This table holds calculated distance to the site's neighbours and density of states near the Fermi level for 8 point defects in crystals that contain tin. The method was PBE, and the program was the unnamed code.

<table>
<tr><th>crystal</th><th>crystal structure</th><th>defect</th><th>mean distance to neighbours (Å)</th><th>DOS within 0.4 eV of the Fermi level (states/eV per atom)</th></tr>
<tr><td>Si5Ge3SnC3</td><td>Cm</td><td>P-doped, cell of 24 atoms</td><td>2.3037</td><td>0.2</td></tr>
<tr><td>Ni2AgSn</td><td>R-3m</td><td>12.5% Cu, +1.6% biaxial strain in the (111) plane</td><td>2.5665</td><td>0.6</td></tr>
<tr><td>Cu3PtSn4</td><td>P2/m</td><td>8.33% Zn</td><td>2.7633</td><td>0.4</td></tr>
<tr><td>Si2GeSnC2</td><td>P3m1</td><td>Sb-doped, cell of 54 atoms</td><td>2.4698</td><td>0.1</td></tr>
<tr><td>HfGe2Sn</td><td>R3m</td><td>25% As</td><td>2.6862</td><td>0.4</td></tr>
<tr><td>Mn3SnN</td><td>R-3m</td><td>O-doped, cell of 30 atoms</td><td>2.0468</td><td>0.7</td></tr>
<tr><td>Ni3Cu2AgSn2</td><td>Cmmm</td><td>25% Zn</td><td>2.7793</td><td>0.4</td></tr>
<tr><td>SiGe2Sn</td><td>Pm</td><td>Co-doped, cell of 24 atoms</td><td>2.2939</td><td>0.3</td></tr>
</table>

In this set, the distance to the site's neighbours does not follow the density of states near the Fermi level. Top of the range in distance to the site's neighbours: Ni3Cu2AgSn2 with 25% Zn, 2.7793 Å. Bottom: O-doped Mn3SnN, 2.0468 Å.